The table below lists the maximum atomic spin moment and density of states near the Fermi level of 11 crystals that contain germanium, calculated with PBE in GPAW.

```json
[
  {"crystal": "Al2CoNi2Ge (P4mm)", "max. spin moment of an atom (μB)": 0.6, "DOS within 0.2 eV of the Fermi level (states/eV per atom)": 0.5},
  {"crystal": "FeGe (P2_13)", "max. spin moment of an atom (μB)": 1.2, "DOS within 0.2 eV of the Fermi level (states/eV per atom)": 0.9},
  {"crystal": "Co7SiGe (P3m1)", "max. spin moment of an atom (μB)": 1.6, "DOS within 0.2 eV of the Fermi level (states/eV per atom)": 1.1},
  {"crystal": "VGe2Pb (R3m)", "max. spin moment of an atom (μB)": 1.9, "DOS within 0.2 eV of the Fermi level (states/eV per atom)": 0.7},
  {"crystal": "Mn6GaGe (P4/mmm)", "max. spin moment of an atom (μB)": 1.9, "DOS within 0.2 eV of the Fermi level (states/eV per atom)": 1.2},
  {"crystal": "MnFeGe2 (P2_1)", "max. spin moment of an atom (μB)": 2.0, "DOS within 0.2 eV of the Fermi level (states/eV per atom)": 0.7},
  {"crystal": "MnGe (P2_13)", "max. spin moment of an atom (μB)": 2.1, "DOS within 0.2 eV of the Fermi level (states/eV per atom)": 0.5},
  {"crystal": "CaMn2Ge2 (I4/mmm)", "max. spin moment of an atom (μB)": 2.3, "DOS within 0.2 eV of the Fermi level (states/eV per atom)": 0.6},
  {"crystal": "Fe3Mo3Ge2 (Pmmm)", "max. spin moment of an atom (μB)": 2.3, "DOS within 0.2 eV of the Fermi level (states/eV per atom)": 0.8},
  {"crystal": "CoGe2TeO6 (Fm-3m)", "max. spin moment of an atom (μB)": 2.5, "DOS within 0.2 eV of the Fermi level (states/eV per atom)": 0.6},
  {"crystal": "MnGeSe3 (R3c)", "max. spin moment of an atom (μB)": 3.0, "DOS within 0.2 eV of the Fermi level (states/eV per atom)": 0.7}
]
```

The maximum atomic spin moment and the density of states near the Fermi level appeared unrelated for this set. The mean maximum atomic spin moment was 2.3 μB among the 5 crystals that contain manganese and 1.7 μB among the rest.